### Table of effective electron mass, density and volume per atom for crystals that contain silicon

Values of effective electron mass, density and volume per atom for 10 crystals that contain silicon. They were calculated in SIESTA 5.4.2 with revPBE.

| crystal | electron mass (mₑ) | density (g/cm³) | volume per atom (Å³) |
|---|---|---|---|
| TiSi3O8 (P2/m) | 1.071 | 4.077 | 8.8 |
| HfSi3O8 (P2/m) | 0.711 | 5.803 | 9.3 |
| MgSiO3 (C2/m) | 0.368 | 3.452 | 9.7 |
| ZnSiO3 (C2/m) | 0.308 | 4.695 | 10.0 |
| CdSi2GeO7 (C2) | 0.358 | 4.631 | 11.5 |
| TiCdSi2O7 (C2) | 2.081 | 4.158 | 11.9 |
| HfCdSi2O7 (C2) | 0.497 | 5.438 | 12.7 |
| Hf2SiPbO8 (I-4m2) | 0.592 | 7.728 | 12.9 |
| In2SiGeO7 (C2/m) | 0.274 | 5.034 | 13.3 |
| TiSiO4 (C2) | 2.574 | 2.150 | 18.0 |

There is no clear link between density and volume per atom here. Density in g/cm³ equals 1.6605 times the mean atomic mass in u, divided by the volume per atom in Å³. TiSiO4 has the largest volume per atom in the table, 18.0 Å³. TiSi3O8 has the smallest volume per atom, 8.8 Å³.